Crystals that contain zinc compared by Poisson's ratio, band gap, density and Young's modulus

For 12 crystals that contain zinc we give the Poisson's ratio, band gap, density and Young's modulus. All values were computed with PBE+D3(BJ) using CP2K.

<table>
<tr><th>crystal</th><th>structure</th><th>Poisson's ratio</th><th>band gap (eV)</th><th>density (g/cm³)</th><th>Young's modulus (GPa)</th></tr>
<tr><td>ZnGeN2</td><td>R3m</td><td>0.2843</td><td>0.0</td><td>5.8</td><td>195</td></tr>
<tr><td>ZnO</td><td>rock salt</td><td>0.3305</td><td>0.8</td><td>6.8</td><td>178</td></tr>
<tr><td>Mg4ZnSe5</td><td>I4/m</td><td>0.2099</td><td>0.9</td><td>4.6</td><td>116</td></tr>
<tr><td>LiZnAs</td><td>half-Heusler</td><td>0.2011</td><td>0.7</td><td>4.8</td><td>109</td></tr>
<tr><td>ZnO</td><td>zinc blende</td><td>0.3752</td><td>0.7</td><td>5.6</td><td>102</td></tr>
<tr><td>ZnAg</td><td>CsCl type</td><td>0.3796</td><td>0.0</td><td>9.4</td><td>80</td></tr>
<tr><td>ZnSe</td><td>wurtzite</td><td>0.3135</td><td>1.3</td><td>5.2</td><td>70</td></tr>
<tr><td>ZnAu</td><td>CsCl type</td><td>0.4195</td><td>0.0</td><td>14.1</td><td>67</td></tr>
<tr><td>Zn4Te3Se</td><td>P-43m</td><td>0.3014</td><td>1.1</td><td>5.5</td><td>62</td></tr>
<tr><td>ZnHgS2</td><td>R3m</td><td>0.3546</td><td>0.4</td><td>6.0</td><td>56</td></tr>
<tr><td>ZnHgS2</td><td>P6_3mc</td><td>0.3554</td><td>0.4</td><td>6.0</td><td>55</td></tr>
<tr><td>ZnHgSe2</td><td>P3m1</td><td>0.3563</td><td>0.0</td><td>6.7</td><td>46</td></tr>
</table>

There is a general tendency for the density to increase with the Poisson's ratio. Compare ZnO (zinc blende) with ZnO (rock salt): the Poisson's ratio is 0.3752 and 0.3305 respectively, so ZnO (zinc blende) has the higher Poisson's ratio, yet its density is lower (5.6 g/cm³ against 6.8 g/cm³). The tendency also fails for ZnSe and ZnGeN2. Although ZnSe has the higher Poisson's ratio of the two (0.3135, against 0.2843 for ZnGeN2), its density is lower: 5.2 g/cm³ as opposed to 5.8 g/cm³. ZnO (zinc blende) and ZnAg have nearly the same Poisson's ratio (0.3752 and 0.3796) but clearly different densities (5.6 g/cm³ and 9.4 g/cm³).